The elastic constant C11, elastic constant C13 and formation energy shown below for 16 crystals that contain hafnium were calculated with MACE-MPA-0+D3(BJ), with every run done in MACE 0.3.16.

```
crystal,C11 (GPa),C13 (GPa),formation energy (eV/atom)
ZrHfO4 (P-4m2),349.44,65,-3.660
Zr3HfO8 (R-3m),363.53,215,-3.584
KLaHf2O6 (P4/mmm),325.51,108,-3.536
Sr2HfTiO6 (P4/mmm),313.46,90,-3.485
Ba2HfTiO6 (P4/mmm),312.61,100,-3.459
Hf2TiNbO8 (I-42m),440.67,122,-3.315
BaHfAl2O6 (P4/mmm),285.55,109,-3.082
ZrHfSiGeO8 (I-4m2),367.05,144,-3.080
HfAl2PbO6 (P4/mmm),299.25,108,-2.722
HfAl2SnO6 (P4/mmm),327.77,126,-2.698
HfCd2GeO6 (R3),326.73,109,-2.176
Zr3Hf4TiS16 (P-3m1),154.99,13,-1.630
Zr2Hf3Se7S3 (P3m1),120.88,6,-1.458
ZrHf2Se5S (P3m1),116.94,6,-1.418
Hf3Si3N8 (P-6),158.41,99,-1.308
HfSiC2 (P6_3mc),218.55,120,0.060
```

Where the formation energy is higher, the elastic constant C11 is usually lower. The rule does not hold for every pair. Although ZrHfSiGeO8 has the higher formation energy (-3.080 eV/atom, compared with -3.536 eV/atom for KLaHf2O6), its elastic constant C11 of 367.05 GPa is higher than the 325.51 GPa of KLaHf2O6.

The formation energy ranges from -3.660 eV/atom for ZrHfO4 to 0.060 eV/atom for HfSiC2. The 11 crystals that contain oxygen have a mean formation energy of -3.163 eV/atom, compared with -1.151 eV/atom for the rest.